### Computed volume per atom and density: crystals that contain tantalum

In this example we computed the volume per atom and density of 15 crystals that contain tantalum. Every calculation used PBEsol and was run in VASP 6.6.1.

| crystal | structure | volume per atom (Å³) | density (g/cm³) |
|---|---|---|---|
| TaNbW2Si5 | Cm | 14.68 | 9.8 |
| Ti2TaGe3 | P2/c | 16.25 | 8.4 |
| Ta3RuO8 | R-3 | 10.37 | 10.3 |
| TaNb3P4 | Cm | 15.52 | 7.8 |
| Ta3Nb5P8 | P3m1 | 15.55 | 8.4 |
| TaSeO | Pmn2_1 | 16.56 | 9.2 |
| RbKTa2O6 | C2/m | 16.07 | 6.0 |
| SrLi2Ta2Te7 | I4/mmm | 27.29 | 6.9 |
| TaZn2AlO6 | Fm-3m | 10.82 | 6.7 |
| Ti2Ta3Nb3C4 | P3m1 | 13.45 | 9.9 |
| ScTa2AlO8 | P1 | 10.37 | 7.5 |
| Ta2Nb2Si3Ge | Pm | 15.87 | 9.2 |
| Hf2TaNbSi4 | Pmmm | 16.16 | 9.5 |
| Ta2N3 | P-3m1 | 10.26 | 13.1 |
| Sr4Sc2TaNbO12 | I4/mmm | 13.20 | 5.7 |

Looking down the density column, we found the largest value for Ta2N3 (13.1 g/cm³) and the smallest for Sr4Sc2TaNbO12 (5.7 g/cm³). We looked for a trend between the volume per atom and the density and did not find one in this table. Mean atomic mass divided by volume per atom gives the density. In the units we used, u for mass and Å³ for volume, a factor of 1.6605 turned this into g/cm³. RbKTa2O6 and Ta2Nb2Si3Ge had nearly the same volume per atom (16.07 Å³ and 15.87 Å³), but their density differed clearly: 6.0 g/cm³ against 9.2 g/cm³. Calculations like these did not tell us whether all of these crystals can actually be made. Some of them exist only on paper.